For 6 films with (10-10) faces, the minimum direct gap, electron affinity and ionisation energy were computed at the r2SCAN+D4 level in VASP and are listed here. All calculations started from structures that had been relaxed with PBEsol.

| crystal | crystal structure | film | minimum direct gap (eV) | electron affinity (eV) | ionisation energy (eV) |
|---|---|---|---|---|---|
| C(10-10) | P6_3/mmc | 10.8 Å, H-capped | 2.466 | 0.5 | 2.97 |
| Sr2MgH6(10-10) | P-3m1 | 18.7 Å | 2.246 | 0.8 | 3.02 |
| Mg2ZnO3(10-10) | P-3m1 | 10.4 Å | 0.359 | 3.7 | 4.02 |
| CdTe(10-10) | wurtzite | 15.9 Å | 1.645 | 3.8 | 5.48 |
| GaN(10-10) | wurtzite | 8.3 Å | 1.962 | 3.9 | 5.85 |
| HgTe(10-10) | wurtzite | 4.0 Å | 1.204 | 3.9 | 5.14 |

As a tendency, a higher ionisation energy went with a larger electron affinity in this table. CdTe(10-10) and HgTe(10-10) went against the tendency. The ionisation energy was higher for CdTe(10-10) (5.48 eV) than for HgTe(10-10) (5.14 eV), while the electron affinity of CdTe(10-10) (3.8 eV) was smaller than that of HgTe(10-10) (3.9 eV).